The minimum direct gaps shown here were calculated for 13 crystals of space group P-3m1 with VASP at the G0W0@PBE level. The geometries come from a prior relaxation with PBEsol. Unlike the other values, the mean atomic mass comes directly from the formula.

| crystal | mean atomic mass (u) | minimum direct gap (eV) |
|---|---|---|
| ScAl2InO6 | 31 | 4.95 |
| Na2CuBr3 | 58 | 2.89 |
| SrMg2Sb2 | 76 | 2.20 |
| BaAg2Se2 | 102 | 1.23 |
| Al2GaInO6 | 33 | 4.71 |
| SrMg2Bi2 | 111 | 1.10 |
| SrZn2P2 | 56 | 1.63 |
| MgBe2N2 | 14 | 6.73 |
| Na2ScInO4 | 34 | 2.41 |
| La2SO2 | 68 | 4.98 |
| SrMg2As2 | 57 | 2.40 |
| Li2CuI3 | 76 | 2.81 |
| Na3BrCl2 | 37 | 7.05 |

- Na3BrCl2 has the largest minimum direct gap in the table (7.05 eV), and SrMg2Bi2 has the smallest minimum direct gap (1.10 eV).
- Crystals with higher mean atomic masses mostly have smaller minimum direct gaps.
- La2SO2 and Na2ScInO4 go against this. La2SO2 has the higher mean atomic mass (68 u against 34 u), yet its minimum direct gap, 4.98 eV, is larger than that of Na2ScInO4, 2.41 eV.
- The values SrMg2As2 2.40 eV, SrMg2Sb2 2.20 eV, SrMg2Bi2 1.10 eV show the minimum direct gap falling at each step down the group.